A table of crystals of space group R-3m that contain nitrogen and their band gaps

We calculated the band gaps for 9 crystals of space group R-3m that contain nitrogen with PBEsol in SIESTA, and the results are listed below. Before these calculations, the crystal structures had been relaxed with a different method, PBE. The mean atomic mass is worked out from the formula, not from the calculations.

```
crystal   band gap (eV)  mean atomic mass (u)
Nb2CN              0.00                  53.0
Hf2Nb3N5           0.00                  70.6
Hf5C2N3            0.00                  95.8
Nb3N2              0.00                  61.3
ZrRuN2             0.32                  55.1
YAl3N4             0.35                  28.2
YIn3N4             0.44                  61.2
YGa3N4             0.57                  44.3
ZnSiN2             2.29                  30.4
```

There is a tendency here: a higher mean atomic mass usually goes along with a smaller band gap. The trend is not followed by YIn3N4 and Nb2CN. The mean atomic mass of YIn3N4 is higher (61.2 u, against 53.0 u for Nb2CN), while the band gap of YIn3N4, at 0.44 eV, is larger than the 0.00 eV of Nb2CN. For YAl3N4 0.35 eV, YGa3N4 0.57 eV, YIn3N4 0.44 eV, where one element moves down its group and the rest stays the same, the band gap does not follow a single direction.